For 11 crystals of four elements, we calculated the elastic constant C33 and bulk modulus with PET-OMat-S, using UPET, and gathered the results in the table.

```
crystal,structure,C33 (GPa),bulk modulus (GPa)
TiMoCN,P3m1,646.9,277
HfVMoC2,R3m,404.3,220
ZrHfTi2Re8,P3m1,367.8,255
ZrTiWN3,P3m1,361.1,288
TiAl3Ni3Mo,R3m,259.0,151
HfTi2MnO6,R3,237.2,172
Co3PtSnS2,R-3m,211.4,100
Ni2PtRu2Si10,R3m,207.8,148
Y2Pd2SiTe,R3m,121.6,79
KEuNi2As2,P-3m1,59.2,49
CsFeMoP2,I-4m2,53.9,36
```

Crystals with a higher bulk modulus tend to have a higher elastic constant C33 as well, though not in every case. Compare ZrTiWN3 with HfVMoC2. ZrTiWN3 has a higher bulk modulus, 288 GPa against 220 GPa, and still its elastic constant C33, at 361.1 GPa, is lower than that of HfVMoC2, at 404.3 GPa. Of all the crystals here, ZrTiWN3 has the highest bulk modulus (288 GPa) and CsFeMoP2 the lowest (36 GPa). The 5 crystals that contain titanium have a mean bulk modulus of 229 GPa, compared with 105 GPa for the rest.